### Crystals of space group I4/mmm compared by elastic constant C12 and Young's modulus

Each of the 15 crystals of space group I4/mmm in the table has its elastic constant C12 and Young's modulus listed, as calculated with PBEsol in Quantum ESPRESSO.

| crystal | C12 (GPa) | Young's modulus (GPa) |
|---|---|---|
| LaNi2Si2 | 78.4 | 163 |
| K2HgO2 | 18.5 | 41 |
| TlNi2S2 | 50.1 | 54 |
| Sr2Hg | 12.4 | 35 |
| CaPd2Ge2 | 57.7 | 81 |
| ZrNi2Si2 | 113.7 | 229 |
| Cs2HgO2 | 16.1 | 25 |
| Na2HgO2 | 18.8 | 61 |
| ZrTi3H8 | 157.6 | 75 |
| YCo2Si2 | 104.6 | 256 |
| Rb2HgO2 | 16.9 | 33 |
| Ni2Si | 160.1 | 138 |
| SrFe2As2 | 61.1 | 120 |
| YRu2P2 | 135.6 | 273 |
| BaAl4 | 31.3 | 86 |

There is a tendency for the elastic constant C12 to be higher in crystals whose Young's modulus is higher. LaNi2Si2 and ZrTi3H8 go against this. The Young's modulus is 163 GPa for LaNi2Si2 and 75 GPa for ZrTi3H8, while the elastic constant C12 is 78.4 GPa for LaNi2Si2 and 157.6 GPa for ZrTi3H8, so LaNi2Si2 has the lower elastic constant C12 despite its higher Young's modulus. The same happens for YCo2Si2 and Ni2Si. Although YCo2Si2 has the higher Young's modulus of the two (256 GPa for YCo2Si2, 138 GPa for Ni2Si), its elastic constant C12 is lower, with 104.6 GPa against 160.1 GPa for Ni2Si. For the 5 crystals that contain mercury, the mean elastic constant C12 is 16.5 GPa. For all other crystals it is 95.0 GPa.